For 14 crystals that contain antimony, the maximum zone-centre phonon frequency without LO shift, mean nearest-neighbour distance and density given below were obtained from PBE+D3(BJ) calculations carried out in CP2K.

| crystal | max. phonon at Γ, no LO shift (cm⁻¹) | mean nearest-neighbour distance (Å) | density (g/cm³) |
|---|---|---|---|
| AlB2SbP2 (P3m1) | 717 | 2.1171 | 3.88 |
| AlInSbN (P3m1) | 655 | 2.1618 | 5.31 |
| In2SbN (P-4m2) | 390 | 2.3972 | 6.25 |
| Al4Sb2AsP (Cm) | 415 | 2.4697 | 3.76 |
| Al4SbAs3 (Pmm2) | 378 | 2.4835 | 3.88 |
| Al3SbAs2 (I-4m2) | 369 | 2.5030 | 3.94 |
| AlSb2As3 (I-4m2) | 348 | 2.6116 | 4.86 |
| GaAlSb2 (R3m) | 323 | 2.6648 | 4.85 |
| Sb2S3 (R-3m) | 292 | 2.7237 | 4.78 |
| Sb2TeSe2 (R-3m) | 191 | 2.9020 | 6.25 |
| Bi2Sb2Te3Se3 (Pm) | 173 | 2.9641 | 7.07 |
| BiSb3Te4Se2 (Cm) | 176 | 2.9789 | 6.68 |
| Sb2Te2Se (R-3m) | 183 | 3.0035 | 6.33 |
| Ba2AgSb (Heusler) | 96 | 3.5669 | 5.99 |

- Maximum zone-centre phonon frequency without LO shift and mean nearest-neighbour distance are negatively correlated in this set: crystals whose maximum zone-centre phonon frequency without LO shift is higher mostly have a smaller mean nearest-neighbour distance.
- This does not apply to every pair. Sb2Te2Se has a higher maximum zone-centre phonon frequency without LO shift than Bi2Sb2Te3Se3 (183 cm⁻¹ and 173 cm⁻¹) and nevertheless a larger mean nearest-neighbour distance (3.0035 Å and 2.9641 Å).
- With 717 cm⁻¹, AlB2SbP2 has the highest maximum zone-centre phonon frequency without LO shift of all entries, whereas the maximum zone-centre phonon frequency without LO shift of Ba2AgSb, 96 cm⁻¹, is the lowest.
- Among the entries, 7 crystals contain aluminium. Their mean maximum zone-centre phonon frequency without LO shift is 458 cm⁻¹, against 214 cm⁻¹ for the rest of the table.